# Point defects in crystals that contain gallium: maximum gap near the Fermi level, change in volume per atom and distance to the site's neighbours

Using VASP 6.6.1, the maximum gap near the Fermi level, change in volume per atom and distance to the site's neighbours were calculated at the PBEsol level for 9 point defects in crystals that contain gallium, and the values are summarised in the following table.

```
crystal      crystal structure                                             defect  max. gap near the Fermi level (eV)  change in volume (%)  mean distance to neighbours (Å)
GaAl3N4                     Cm  16.7% Pb, +2.4% biaxial strain in the (001) plane                                1.44                   4.5                             2.21
Al5GaN6                   P31m                                            16.7% C                                3.28                   3.0                             1.97
Al4Ga3As2P5                R3m                                           8.33% Pb                                0.26                   1.8                             2.67
Ga2AsP                      Cm                                           5.56% Sn                                0.90                   1.6                             2.56
GaInP2                     R3m                         Pb-doped, cell of 32 atoms                                0.23                   1.5                             2.62
Ga2InP3                   P3m1                         Mg-doped, cell of 24 atoms                                0.96                   1.3                             2.48
AlGaAg2S4                  I-4                         Cd-doped, cell of 40 atoms                                1.37                   1.1                             2.49
AlGa2N3                   P3m1                                             25% Zn                                1.42                   0.9                             1.98
Ga3InN4                     Pm                                           16.7% Si                                1.01                  -1.0                             1.80
```

Al4Ga3As2P5 with 8.33% Pb shows the largest distance to the site's neighbours (2.67 Å) and Ga3InN4 with 16.7% Si the smallest (1.80 Å). The maximum gap near the Fermi level broadly decreases as the distance to the site's neighbours increases across the table. This tendency is not without exceptions. GaAl3N4 with 16.7% Pb has a larger distance to the site's neighbours than Ga3InN4 with 16.7% Si (2.21 Å against 1.80 Å), yet its maximum gap near the Fermi level is larger (1.44 eV against 1.01 eV). Although their distances to the site's neighbours are nearly equal, at 1.97 Å for Al5GaN6 with 16.7% C and 1.98 Å for AlGa2N3 with 25% Zn, the two crystals differ markedly in maximum gap near the Fermi level: 3.28 eV against 1.42 eV.